# Mean nearest-neighbour distance, density and formation energy of crystals that contain nickel

The mean nearest-neighbour distance, density and formation energy given below for 12 crystals that contain nickel come from calculations with PBE in VASP.

| crystal | structure | mean nearest-neighbour distance (Å) | density (g/cm³) | formation energy (eV/atom) |
|---|---|---|---|---|
| Ni3Cu2Ag3Sn4 | P2/m | 2.6102 | 8.61 | -0.006 |
| LiAl2Ni | Heusler | 2.5494 | 3.89 | -0.476 |
| NiGe | Pmmn | 2.3773 | 8.13 | -0.213 |
| Ni3Pt2 | C2/m | 2.5812 | 14.48 | -0.076 |
| Ti2VNiSi4 | Pm | 2.4047 | 4.73 | -0.460 |
| Ni2Pd | CdI2 type | 2.5128 | 9.84 | 0.067 |
| Ni3Si2Ge | Pmm2 | 2.3470 | 6.86 | -0.355 |
| Nb4NiSi | P4/mcc | 2.5795 | 7.90 | -0.367 |
| VCo3NiMo | C2 | 2.5171 | 8.98 | -0.046 |
| Co2NiSiGe | P-6m2 | 2.3577 | 7.43 | -0.264 |
| NiAsSe | P2_13 | 2.4356 | 6.95 | -0.294 |
| MgNi4S8 | R-3m | 2.3000 | 3.64 | -0.366 |

Of all the crystals listed, Ni3Pt2 has the highest density (14.48 g/cm³) and MgNi4S8 the lowest (3.64 g/cm³). As a rule, though not in every case, the crystals with a higher formation energy are also those with a higher density. A counterexample is Ni3Cu2Ag3Sn4, whose formation energy (-0.006 eV/atom) is higher than that of Ni3Pt2 (-0.076 eV/atom) but whose density (8.61 g/cm³) is lower than the value for Ni3Pt2 (14.48 g/cm³).